Calculations with PBEsol in GPAW gave the Fermi velocity, density of states near the Fermi level and volume per atom of 10 crystals of three elements shown in the table.

| crystal | structure | mean Fermi velocity (×10⁵ m/s) | DOS within 0.2 eV of the Fermi level (states/eV per atom) | volume per atom (Å³) |
|---|---|---|---|---|
| HgSiBi2 | P3m1 | 4.6 | 0.5 | 33.8 |
| CuBiS2 | P3m1 | 3.9 | 0.5 | 22.6 |
| In2AsN | R3m | 3.8 | 0.2 | 21.2 |
| AlInAs2 | Amm2 | 6.5 | 0.5 | 20.5 |
| VCrSb2 | P-3m1 | 2.5 | 0.9 | 19.5 |
| Ta2GeTe | Imm2 | 3.7 | 0.2 | 19.0 |
| NiPtMo2 | Pmmm | 3.5 | 0.8 | 13.9 |
| Co2RhMo | P3m1 | 3.1 | 1.2 | 12.6 |
| ScTaH2 | Pmmm | 3.5 | 0.4 | 11.1 |
| FeCoNi | I4mm | 2.6 | 1.1 | 10.8 |

The data show a general tendency for Fermi velocity to increase as volume per atom increases. One exception: volume per atom is 19.5 Å³ for VCrSb2 and 11.1 Å³ for ScTaH2, while Fermi velocity is 2.5 ×10⁵ m/s for VCrSb2 and 3.5 ×10⁵ m/s for ScTaH2, so the Fermi velocity of VCrSb2 is lower despite its larger volume per atom. Another case: CuBiS2 has a larger volume per atom than AlInAs2 (22.6 Å³ vs. 20.5 Å³), while the Fermi velocity of CuBiS2 (3.9 ×10⁵ m/s) is lower than that of AlInAs2 (6.5 ×10⁵ m/s).